For 13 crystals that contain mercury, the formation energy and volume per atom were calculated with PBE using Quantum ESPRESSO, and the results are collected in the table below. As PBE typically yields slightly larger volumes than are measured, the calculated densities are usually slightly lower than measured ones.

```
crystal              formation energy (eV/atom)  volume per atom (Å³)
RbCd2Hg2As3 (P-4m2)                       −0.07                  27.3
CaHg5 (F-43m)                             −0.16                  26.9
ZnHg4Te5 (I-4m2)                          −0.20                  35.4
Cu2HgSiSe4 (I-4)                          −0.26                  23.4
HgCdTe2 (P3m1)                            −0.29                  36.6
Mg2BeHg2Te5 (R3m)                         −0.41                  33.1
MgHgAsBr (P3m1)                           −0.46                  31.8
ZnCd2HgSe2S2 (R3m)                        −0.53                  26.6
Hg2Ru2O7 (Fd-3m)                          −0.69                  12.4
HgSO4 (F-43m)                             −0.83                  25.8
Ba2HgGeO5 (Pmm2)                          −1.67                  17.7
Cs2CdHgF6 (Fm-3m)                         −2.21                  19.7
ZrTa2HgO8 (Cm)                            −2.46                  13.8
```

The volume per atom ranges from 12.4 Å³ for Hg2Ru2O7 to 36.6 Å³ for HgCdTe2. In most cases, a larger volume per atom is accompanied by a higher formation energy. HgCdTe2 departs from this tendency: its volume per atom is larger than that of RbCd2Hg2As3 (36.6 Å³ against 27.3 Å³), yet its formation energy is lower (−0.29 eV/atom against −0.07 eV/atom). The 3 crystals that contain tellurium have a mean volume per atom of 35.0 Å³, against 22.5 Å³ for the remaining crystals.